Calculations with rev-vdW-DF2 in VASP 6.6.1 have now been completed for 13 sheets that contain selenium, and the table presents the resulting band gap, electron affinity, ionisation energy and mean nearest-neighbour distance.

```
crystal                       form  band gap (eV)  electron affinity (eV)  ionisation energy (eV)  mean nearest-neighbour distance (Å)
AlIn2Se3                  2 layers            1.3                    4.52                   5.852                                2.515
HfSe2                 single layer            0.5                    5.14                   5.687                                2.674
PtSnP2Se6             single layer            1.0                    4.62                   5.600                                2.301
SnSe2                     4 layers            0.5                    5.57                   6.069                                2.744
ZrSe2                     4 layers            0.3                    5.45                   5.712                                2.697
MnGeP2Se6             single layer            0.7                    4.57                   5.230                                2.335
Ge4SeS3               single layer            1.1                    3.63                   4.766                                2.454
PtSeS                     4 layers            0.2                    5.47                   5.651                                2.457
Pt2Se3S                   2 layers            0.3                    4.91                   5.251                                2.470
Ge2Sb2Se5             single layer            0.6                    4.88                   5.469                                2.807
BiSbSe3    turned 180°, Se over Sb            0.4                    5.22                   5.610                                2.878
In2SeS                single layer            1.6                    4.73                   6.349                                2.575
Sc2Ge2Se5                 2 layers            0.9                    5.10                   5.952                                2.720
```

Where the electron affinity is larger, the band gap is usually smaller. This does not hold for SnSe2 and Pt2Se3S. The electron affinity is 5.57 eV for SnSe2 and 4.91 eV for Pt2Se3S, while the band gap is 0.5 eV and 0.3 eV, so the band gap of SnSe2 is larger. A distinction can be drawn between the 4 crystals that contain germanium, with a mean electron affinity of 4.54 eV, and the rest, with 5.07 eV. The largest electron affinity in the table belongs to SnSe2 (5.57 eV), the smallest to Ge4SeS3 (3.63 eV).